## Calculated formation energy, volume per atom, band gap and density of crystals that contain sulfur

For 11 crystals that contain sulfur, the formation energy, volume per atom, band gap and density were calculated with PBE using CP2K. The results are given in the table.

| crystal | structure | formation energy (eV/atom) | volume per atom (Å³) | band gap (eV) | density (g/cm³) |
|---|---|---|---|---|---|
| La2ScS3 | Immm | -2.02 | 23.025 | 0.00 | 5.04 |
| CrReS6 | P4/m | -0.19 | 19.540 | 0.00 | 4.57 |
| NiCuSe2S2 | P2/m | -0.14 | 17.683 | 0.00 | 5.39 |
| Co2SeS | P2_1/m | -0.21 | 16.499 | 0.00 | 5.76 |
| GaInGeS4 | I-4m2 | -0.32 | 20.869 | 0.00 | 4.38 |
| ZnGeCS | Pmm2 | 0.13 | 16.183 | 0.36 | 4.67 |
| ZnCd3Te2SeS | Pmm2 | -0.54 | 30.637 | 0.42 | 5.21 |
| SiGeSnS6 | P2 | -0.19 | 31.297 | 0.76 | 2.43 |
| LiAlS2 | Pmmm | -0.90 | 21.660 | 0.79 | 1.88 |
| NaInS2 | R-3m | -0.92 | 21.732 | 1.78 | 3.86 |
| NaLaS2 | R-3m | -1.88 | 25.979 | 2.47 | 3.61 |

In general, the band gap is smaller where the density is higher. One deviation concerns ZnCd3Te2SeS and GaInGeS4: with 5.21 g/cm³ against 4.38 g/cm³, ZnCd3Te2SeS has the higher density, yet its band gap, 0.42 eV, is larger than the 0.00 eV of GaInGeS4.